**Computed electron–phonon coupling constant and volume per atom of crystals of three elements**

Here you find 11 crystals of three elements. For each of them, the electron–phonon coupling constant and volume per atom were calculated with PBEsol in the unnamed plane-wave code, and the table shows the results.

<table>
<tr><th>crystal</th><th>structure</th><th>electron–phonon coupling λ</th><th>volume per atom (Å³)</th></tr>
<tr><td>Hf4CN3</td><td>Cmmm</td><td>0.523</td><td>11.62</td></tr>
<tr><td>AlNiAg</td><td>I4mm</td><td>0.272</td><td>13.56</td></tr>
<tr><td>AlCu2Ag</td><td>P-3m1</td><td>0.260</td><td>13.72</td></tr>
<tr><td>NiPdGe2</td><td>Pmc2_1</td><td>0.260</td><td>14.45</td></tr>
<tr><td>Ti3Ta3Si4</td><td>Amm2</td><td>0.224</td><td>15.07</td></tr>
<tr><td>TaW2Mo3</td><td>P4/mmm</td><td>0.243</td><td>15.77</td></tr>
<tr><td>LaNi2Si2</td><td>I4/mmm</td><td>0.457</td><td>15.87</td></tr>
<tr><td>InAu2Pd</td><td>I-4m2</td><td>0.375</td><td>17.04</td></tr>
<tr><td>ZrTaSi</td><td>Ima2</td><td>0.361</td><td>17.18</td></tr>
<tr><td>LaRhSi3</td><td>I4mm</td><td>0.461</td><td>17.60</td></tr>
<tr><td>Zr2HfC</td><td>P6_3/mmc</td><td>0.317</td><td>17.90</td></tr>
</table>

No clear connection between the electron–phonon coupling constant and the volume per atom can be seen in this table. With 17.90 Å³, the volume per atom of Zr2HfC is the largest in this table. The volume per atom of Hf4CN3, 11.62 Å³, is the smallest.